Calculations with PET-OMat-S in UPET gave the mean nearest-neighbour distance and density of 14 crystals of four elements. The table below shows the results. The mean atomic mass depends only on the formula. The calculations do not affect it.

| crystal | structure | mean nearest-neighbour distance (Å) | mean atomic mass (u) | density (g/cm³) |
|---|---|---|---|---|
| TiMoN2O2 | C2/m | 1.85 | 33.97 | 4.4 |
| Sc2AlInN4 | Pmm2 | 2.19 | 35.97 | 5.3 |
| Na2Ni3P2Cl2 | C2/c | 2.43 | 39.43 | 3.6 |
| CoNi3RuSi10 | Imm2 | 2.34 | 41.13 | 5.0 |
| Ti2MoSi5Ge | Cm | 2.64 | 44.97 | 5.2 |
| Mg4TeSeS2 | P-4m2 | 2.55 | 45.99 | 2.9 |
| Ti3WSi3Ge | Pm | 2.62 | 60.54 | 6.6 |
| ZrTiNi8As4 | Cmmm | 2.40 | 64.88 | 8.2 |
| Ni2Cu3AgSn2 | R3m | 2.61 | 81.66 | 9.2 |
| Co2NiPtAs2 | P-62m | 2.37 | 86.91 | 10.8 |
| Zn3PbTe2Se2 | R3m | 2.61 | 102.06 | 5.3 |
| Pd2Pt6Si7Ge | Pm | 2.44 | 103.28 | 11.1 |
| Cd2SnTe2Se | P-3m1 | 3.01 | 112.95 | 6.6 |
| GaTlTeSe | Fmmm | 2.75 | 120.17 | 6.6 |

Most crystals with a higher mean atomic mass also show a larger mean nearest-neighbour distance. The tendency does not hold for Co2NiPtAs2 and Ti2MoSi5Ge. The mean atomic mass of Co2NiPtAs2 is higher: 86.91 u against 44.97 u. But its mean nearest-neighbour distance is smaller: 2.37 Å against 2.64 Å. Cd2SnTe2Se has the largest mean nearest-neighbour distance in the table (3.01 Å). The smallest belongs to TiMoN2O2 (1.85 Å).